### Table of calculated lattice parameter a and lattice parameter b: crystals of space group Immm that contain nitrogen

Calculations with r2SCAN in GPAW 26.7.0 were carried out for 9 crystals of space group Immm that contain nitrogen. The resulting lattice parameter a and lattice parameter b are summarized in the table.

```
crystal     a (Å)  b (Å)
Y2In3N5      3.36   4.80
Hf3BN2       3.28   4.61
Zr3CN2       3.27   4.62
YSc4N5       3.23   4.60
Sc4InN5      3.21   4.53
Hf3AlN2      3.19   5.26
Zr2Ti2NbN5   3.12   4.44
TaNb2N3      3.11   4.39
Ti2NbN3      3.03   4.30
```

The largest lattice parameter a in the table is found for Y2In3N5 (3.36 Å), and the smallest lattice parameter a for Ti2NbN3 (3.03 Å). In most cases, the lattice parameter a is larger where the lattice parameter b is larger. An exception to this tendency is provided by Hf3AlN2 and Hf3BN2: Hf3AlN2 has the larger lattice parameter b of the two (5.26 Å against 4.61 Å), yet its lattice parameter a (3.19 Å) is smaller than that of Hf3BN2 (3.28 Å). For the remaining crystals the mean lattice parameter a is 3.26 Å, whereas for the 3 crystals that contain niobium it is 3.09 Å.